## Point defects in crystals that contain phosphorus: change in volume per atom and distance to the site's neighbours

I ran optB88-vdW calculations in SIESTA 5.4.2 for 6 point defects in crystals that contain phosphorus, and the table collects the resulting change in volume per atom and distance to the site's neighbours.

```
crystal    crystal structure                      defect  change in volume (%)  mean distance to neighbours (Å)
CdSiP2                 I-42d  Mo-doped, cell of 40 atoms                 -0.87                           2.3696
Li2MnCoP2              P-4m2  Zn-doped, cell of 48 atoms                  0.69                           2.4165
AlInSbP                   Cm  Fe-doped, cell of 24 atoms                 -1.40                           2.4305
AlGa3P2N2               P3m1                       25% S                  9.11                           2.4414
TaNbP2                  Imm2                    16.7% Ge                  1.99                           2.6311
Li2AgP              P6_3/mmc                      25% Cd                  5.91                           2.9618
```

- At the top end of the change in volume per atom column sits AlGa3P2N2 with 25% S with 9.11 %. At the bottom end sits Fe-doped AlInSbP with -1.40 %.
- If you compare changes in volume per atom and distances to the site's neighbours, the crystals with the larger changes in volume per atom mostly also have the larger distances to the site's neighbours.
- The trend does not hold everywhere. Mo-doped CdSiP2 has a larger change in volume per atom than Fe-doped AlInSbP (-0.87 % vs. -1.40 %), and still its distance to the site's neighbours (2.3696 Å) is smaller than that of Fe-doped AlInSbP (2.4305 Å).